**A table of minimum direct gaps for crystals that contain oxygen**

The table lists the minimum direct gaps of 12 crystals that contain oxygen, calculated with SCAN in VASP 6.6.1. All structures used here had first been relaxed with LDA. The mean atomic mass in the table is not a calculated result but follows directly from the formula.

| crystal | minimum direct gap (eV) | mean atomic mass (u) |
|---|---|---|
| Si2CO6 (C222) | 6.67 | 18.24 |
| SiO2 (P4_32_12) | 6.29 | 20.03 |
| TiSi2O6 (C222) | 4.93 | 22.23 |
| YAgS2O8 (Amm2) | 3.25 | 32.41 |
| Mg2TiSn3O10 (Cm) | 3.42 | 38.29 |
| BaCO3 (P6_3/mmc) | 4.72 | 39.47 |
| ZrO2 (P4_2/nmc) | 4.71 | 41.07 |
| LiLaSb2O7 (I-4m2) | 0.84 | 45.58 |
| Ta2O5 (Cmmm) | 3.25 | 63.13 |
| Ba3W2O9 (R-3c) | 3.91 | 65.98 |
| TaNO (P2_1/c) | 2.49 | 70.32 |
| W2Pb3O9 (R-3c) | 3.33 | 80.95 |

The minimum direct gap of Si2CO6, 6.67 eV, is the largest value in the table, and that of LiLaSb2O7, 0.84 eV, is the smallest. The mean atomic mass and the minimum direct gap tend to move in opposite directions: a higher mean atomic mass usually goes with a smaller minimum direct gap. W2Pb3O9 and LiLaSb2O7 break the pattern. The mean atomic mass is 80.95 u for W2Pb3O9 and 45.58 u for LiLaSb2O7, yet the minimum direct gap of W2Pb3O9, 3.33 eV, is larger than the 0.84 eV of LiLaSb2O7. Ba3W2O9 and YAgS2O8 form another exception: Ba3W2O9 has the higher mean atomic mass (65.98 u against 32.41 u), but its minimum direct gap of 3.91 eV is larger than the 3.25 eV of YAgS2O8. The 3 crystals that contain silicon have a mean minimum direct gap of 5.96 eV, while the others have one of 3.32 eV.